### Calculated change in volume per atom and distance to the site's neighbours of rhenium-doped crystals

For 9 rhenium-doped crystals, the change in volume per atom and distance to the site's neighbours were calculated with MACE-MPA-0+D3(BJ). The calculations were run in MACE 0.3.16, and the results are collected in the table below.

```
crystal	crystal structure	defect	change in volume (%)	mean distance to neighbours (Å)
WMo3S8	Pmm2	Re-doped, cell of 24 atoms	1.55	2.3872
MoS2	P6_3/mmc	Re-doped, cell of 24 atoms	1.44	2.3885
Mo4SeS7	Pm	Re-doped, cell of 24 atoms	1.20	2.3916
WMoSe2S2	P-6m2	Re-doped, cell of 24 atoms	0.74	2.3944
Mo2TeS3	Imm2	Re-doped, cell of 24 atoms	0.73	2.6008
Mo2Se3S	P3m1	Re-doped, cell of 24 atoms	-0.07	2.5084
ZnS	P6_3mc	Re-doped, cell of 36 atoms	-0.31	2.2706
Mo4Te3Se2S3	P3m1	Re-doped, cell of 36 atoms	-0.34	2.6154
InP	wurtzite	Re-doped, cell of 36 atoms	-1.85	2.3315
```

No clear trend connects the distance to the site's neighbours with the change in volume per atom here. The distance to the site's neighbours ranges from 2.2706 Å for Re-doped ZnS to 2.6154 Å for Re-doped Mo4Te3Se2S3.